**Computed band gaps across crystals that contain oxygen**

Here are calculated values for 10 crystals that contain oxygen, covering band gaps, obtained with mBJ using VASP. The crystal structures were relaxed beforehand with PBE+D3(BJ). The mean atomic mass given in the table is derived from the formula alone.

\begin{tabular}{lrrr}
\hline
crystal & structure & mean atomic mass (u) & band gap (eV) \\
\hline
As2Te2O & R3m & 84 & 0.000 \\
CdSnO2 & P4mm & 66 & 1.371 \\
ZnSnO2 & P4mm & 54 & 2.373 \\
ZnSnO2 & Imma & 54 & 1.991 \\
MgHfO3 & P4mm & 50 & 4.668 \\
MgSnO2 & P4mm & 44 & 2.477 \\
MgSnO2 & Imma & 44 & 2.184 \\
MgSnO3 & P4mm & 38 & 3.070 \\
MgZrO3 & P4mm & 33 & 4.829 \\
MgTiO3 & P4mm & 24 & 4.155 \\
\hline
\end{tabular}

The mean atomic mass and the band gap broadly run against each other here: where the first is higher, the second is usually smaller. The trend breaks for MgHfO3 relative to MgSnO3, where a higher mean atomic mass (50 u rather than 38 u) comes with a band gap that is larger, namely 4.668 eV rather than 3.070 eV. Averaged over the 6 entries that contain magnesium, the band gap is 3.564 eV, while the remaining crystals average 1.434 eV.